The table below lists the electron–phonon coupling constant, c-axis phonon-limited resistivity at 300 K and density of 6 crystals of three elements, all calculated with PBEsol in the unnamed code.

| crystal | structure | electron–phonon coupling λ | c-axis phonon-limited resistivity at 300 K (μΩ cm) | density (g/cm³) |
|---|---|---|---|---|
| TiAl3Ni2 | P4/mmm | 0.255 | 18 | 5.2 |
| Al3Ni2Ag | P4/mmm | 0.297 | 8 | 6.5 |
| AlCu6Rh | P-6m2 | 0.182 | 5 | 8.9 |
| TiTaB2 | P4/mmm | 0.275 | 6 | 9.0 |
| TaNbMo | P3m1 | 0.524 | 10 | 12.2 |
| HfWC2 | P-3m1 | 0.829 | 42 | 13.8 |

HfWC2 stands out with the highest density in the table (13.8 g/cm³), and TiAl3Ni2 has the lowest density (5.2 g/cm³). The electron–phonon coupling constant and the density follow each other fairly well. A larger electron–phonon coupling constant usually means a higher density. Compare TiAl3Ni2 with AlCu6Rh: the electron–phonon coupling constant is larger for TiAl3Ni2 (0.255 against 0.182), while the density is lower (5.2 g/cm³ against 8.9 g/cm³). The mean density is 6.9 g/cm³ among the 3 crystals that contain aluminium and 11.7 g/cm³ among the rest.